## Longitudinal speed of sound and elastic constant C44 for a set of crystals of space group P4/mmm

For 7 crystals of space group P4/mmm, the table shows the longitudinal speed of sound and elastic constant C44. These were obtained from SevenNet-l3i5 calculations in SevenNet.

```
crystal	longitudinal speed of sound (km/s)	C44 (GPa)
TaCo2Cu	5.043	92.83
Ba2ZrHfO6	6.279	83.77
TaRuPb2O6	5.068	49.93
NbV3	5.828	33.12
SnPbSO2	4.668	26.67
RbLaZr2S6	5.423	20.36
CdCuO2	5.120	18.89
```

Knowing the longitudinal speed of sound of a crystal here says little about its elastic constant C44. The longitudinal speed of sound ranges from 4.668 km/s for SnPbSO2 to 6.279 km/s for Ba2ZrHfO6.